For 16 antimony vacancies, I calculated the outward shift of the neighbours and defect formation energy with MACE-MPA-0 in MACE, and the results are in the table below.

```
crystal,crystal structure,defect,mean outward shift of neighbours (Å),defect formation energy (eV)
PbSb2O6,P-31m,"Sb vacancy, cell of 26 atoms",0.2,11.7
La2BiSb,R-3m,"Sb vacancy, cell of 27 atoms",0.2,2.9
MnCoSb6,C2/m,"Sb vacancy (site 1 of 4), cell of 31 atoms",0.1,2.1
RuSb2,Pnnm,"Sb vacancy, −2.4% biaxial strain in the (001) plane, cell of 23 atoms",0.1,3.1
MgCuSb,I-4m2,"Sb vacancy, −1.5% biaxial strain in the (001) plane, cell of 23 atoms",0.1,2.3
GeSb2Te3S,–,"Sb vacancy (site 2 of 2), sheet, cell of 27 atoms",0.1,1.0
PtSb2,Pa-3,"Sb vacancy, cell of 23 atoms",0.1,1.7
Hf2CuSb3,P-4m2,"Sb vacancy (5-fold site), cell of 23 atoms",0.0,2.7
SnBiSbTe4,–,"Sb vacancy, sheet, cell of 27 atoms",0.0,1.0
Sr2SbCl,P3m1,"Sb vacancy, cell of 35 atoms",0.0,3.3
GeSb2Te4,R-3m,"Sb vacancy, cell of 27 atoms",0.0,0.4
Sb2Te2Se,–,"Sb vacancy (next to 6 Te), sheet, cell of 34 atoms",-0.1,1.0
Al5Sb2P3,R3m,"Sb vacancy (site 1 of 2), cell of 39 atoms",-0.3,2.1
AlInSbAs,P3m1,"Sb vacancy, cell of 35 atoms",-0.5,2.8
In4Sb3As,R3m,"Sb vacancy (site 3 of 3), cell of 31 atoms",-0.6,1.7
Al3InSb4,Pmm2,"Sb vacancy (next to 4 Al), cell of 31 atoms",-0.7,3.1
```

Between the outward shift of the neighbours and the defect formation energy there is no clear connection in these results. Averaged over the 4 crystals that contain tellurium, the defect formation energy comes to 0.8 eV. For the rest it is 3.3 eV. In terms of defect formation energy, the range runs from 0.4 eV for the Sb vacancy in GeSb2Te4 up to 11.7 eV for the Sb vacancy in PbSb2O6. The defect energies are for neutral defects, with atoms exchanged with the pure elements.